### Films that contain tin and their computed band gap, electron affinity and surface energy

The values of band gap, electron affinity and surface energy below were calculated, not measured. They cover 7 films that contain tin and were obtained with PBEsol in GPAW.

```
crystal	crystal structure	film	band gap (eV)	electron affinity (eV)	surface energy (J/m²)
GeSnO4(010)	P2_1/c	9.8 Å	1.225	6.475	1.4
SnO2(110)	rutile	16.8 Å	0.731	6.689	1.2
SnSiO4(010)	P2_1/c	4.6 Å	2.175	5.926	1.1
Sn2SeS(100)	Pmn2_1	6.2 Å	0.624	4.319	0.5
Ge2SnSe3(010)	Cm	8.0 Å	0.750	4.039	0.3
SnPb2Se3(100)	I4/mmm	4.3 Å	1.184	3.556	0.2
GeSnS2(010)	Cm	7.8 Å	0.815	3.862	0.2
```

For the band gap, Sn2SeS(100) marks the low end of the table and SnSiO4(010) the high end. Knowing the surface energy of a crystal here says little about its band gap.